## Volumes per atom of crystals that contain sulfur

The table below lists the volumes per atom of 10 crystals that contain sulfur, calculated with PBE in VASP 6.6.1. No calculation was needed for the mean atomic mass, which is obtained from the formula.

| crystal | structure | mean atomic mass (u) | volume per atom (Å³) |
|---|---|---|---|
| Be7S | I-4m2 | 11.89 | 13.5 |
| W2S | P6/mmm | 133.25 | 16.8 |
| MgPtS3 | Pmm2 | 63.11 | 17.6 |
| Au3S | Cu3Au type | 155.74 | 17.9 |
| ZnS | Immm | 48.72 | 18.1 |
| SiSbS3 | P4/mmm | 49.20 | 27.0 |
| Sn3TeS2 | I4/mmm | 91.31 | 27.6 |
| AlGe6S | Fm-3m | 61.85 | 30.0 |
| GaSi2S2 | I4/mmm | 38.00 | 30.1 |
| Hg2S | F-43m | 144.41 | 40.8 |

No clear trend links the mean atomic mass to the volume per atom in these results. At the top of the range for volume per atom is Hg2S, with 40.8 Å³. At the bottom is Be7S, with 13.5 Å³.